Worked example: density of states near the Fermi level, defect formation energy, maximum shift of a host atom and outward shift of the neighbours of point defects in crystals that contain iodine

Using VASP with PBEsol, density of states near the Fermi level, defect formation energy, maximum shift of a host atom and outward shift of the neighbours were computed for 6 point defects in crystals that contain iodine, and these values make up the table below.

\begin{tabular}{lrrrrrr}
\hline
crystal & crystal structure & defect & DOS within 0.4 eV of the Fermi level (states/eV per atom) & defect formation energy (eV) & max. shift of a host atom (Å) & mean outward shift of neighbours (Å) \\
\hline
MgCuPI & Pmm2 & P-on-Cu antisite, cell of 32 atoms & 0.401 & -0.251 & 0.427 & -0.061 \\
La2C2IBr & – & La vacancy (5-fold site), sheet, cell of 23 atoms & 0.264 & 4.740 & 0.300 & 0.195 \\
Nb3C2I & P-3m1 & C vacancy, cell of 23 atoms & 0.435 & 1.386 & 0.101 & 0.029 \\
Hf2Si2PI & P4mm & Si-on-P antisite, cell of 24 atoms & 0.299 & 1.492 & 0.064 & 0.041 \\
Y3Si2I & P-3m1 & Si vacancy, cell of 23 atoms & 0.400 & 1.782 & 0.064 & 0.011 \\
Au2S3I & R-3m & I vacancy, cell of 23 atoms & 0.520 & 0.029 & 0.037 & -0.006 \\
\hline
\end{tabular}

Next, set outward shift of the neighbours against defect formation energy. On the whole, the crystals with a larger outward shift of the neighbours are those with a higher defect formation energy. The C vacancy in Nb3C2I runs against this trend. Its outward shift of the neighbours is larger than that of the Si vacancy in Y3Si2I (0.029 Å against 0.011 Å), yet its defect formation energy is lower (1.386 eV against 1.782 eV). The outward shift of the neighbours ranges from −0.061 Å for the P-on-Cu antisite in MgCuPI up to 0.195 Å for the La vacancy in La2C2IBr.

The defects are neutral, and their energies are for atoms exchanged with the pure elements.